Calculated volume per atom and density of crystals of three elements

The values of volume per atom and density in this table are calculated, not measured. They come from vdW-DF-C09 runs in SIESTA 5.4.2 for 16 crystals of three elements. Mean atomic masses are taken from the formulas.

| crystal | structure | volume per atom (Å³) | density (g/cm³) | mean atomic mass (u) |
|---|---|---|---|---|
| Mg3SiO | Pm-3m | 15.08 | 2.6 | 23 |
| KYS2 | R-3m | 25.04 | 3.2 | 48 |
| MgCdS2 | P3m1 | 24.06 | 3.5 | 50 |
| YAl3N4 | Cm | 12.33 | 3.8 | 28 |
| Si4SnC5 | I-4m2 | 11.58 | 4.2 | 29 |
| Li2GeTe3 | Imm2 | 30.39 | 4.3 | 78 |
| CdGeAs2 | I-42d | 25.73 | 5.4 | 84 |
| SrZrO3 | I4/mcm | 13.82 | 5.5 | 45 |
| Cu3AsSe4 | I-42m | 22.13 | 5.5 | 73 |
| In2TeSe | R3m | 32.42 | 5.6 | 109 |
| SrFeO3 | cubic perovskite | 10.93 | 5.8 | 38 |
| WMoO6 | Pm | 12.25 | 6.4 | 47 |
| Bi2Sb2S3 | R-3m | 27.00 | 6.7 | 108 |
| SnPb4S5 | R-3m | 25.92 | 7.1 | 111 |
| HgPbO2 | R-3m | 20.08 | 9.1 | 110 |
| TiAlRu6 | Pmm2 | 13.77 | 10.3 | 85 |

The largest volume per atom here is 32.42 Å³, for In2TeSe. The smallest is 10.93 Å³, for SrFeO3. Crystals with a larger volume per atom mostly have a higher mean atomic mass as well. The tendency has exceptions. KYS2 and TiAlRu6 do not fit the tendency. The volume per atom is 25.04 Å³ for KYS2 and 13.77 Å³ for TiAlRu6. The mean atomic mass is 48 u for KYS2 and 85 u for TiAlRu6, so the mean atomic mass of KYS2 is lower. Likewise, Li2GeTe3 has a larger volume per atom than HgPbO2, at 30.39 Å³ compared with 20.08 Å³. Its mean atomic mass of 78 u is nevertheless lower than the 110 u of HgPbO2. SrZrO3 and TiAlRu6 are close in volume per atom: 13.82 Å³ and 13.77 Å³. In mean atomic mass they are far apart: 45 u and 85 u. The 5 crystals that contain oxygen have a mean volume per atom of 14.43 Å³. The others have a mean of 22.76 Å³.